**Crystals of space group C222: Young's modulus, bulk modulus and lattice parameter a**

Take 8 crystals of space group C222. Their Young's modulus, bulk modulus and lattice parameter a were worked out with Stillinger-Weber in LAMMPS, and that is what the table shows.

```
crystal       Young's modulus (GPa)  bulk modulus (GPa)  a (Å)
Zn3Te2S                          81                  82   5.88
Zn5TeSeS3                        76                  81   5.63
Zn3Te2Se                         73                  68   5.95
CdHg2S3                          77                  66   5.85
ZnCdHgSe3                        66                  57   5.93
CdHg2Se3                         59                  52   6.07
ZnCd3HgTe4Se                     54                  47   6.31
CdHg2Te3                         43                  42   6.46
```

On the whole, the larger the lattice parameter a, the lower the Young's modulus, as a rule rather than without fail. The tendency does not hold for every pair. Zn3Te2S has the larger lattice parameter a (5.88 Å against 5.63 Å for Zn5TeSeS3), yet its Young's modulus of 81 GPa is higher than that of Zn5TeSeS3, at 76 GPa. Of the crystals here, 3 contain sulfur. Their mean lattice parameter a is 5.79 Å, against 6.14 Å for the others. CdHg2Te3 comes out with the largest lattice parameter a in the table, 6.46 Å, while Zn5TeSeS3 has the smallest, 5.63 Å.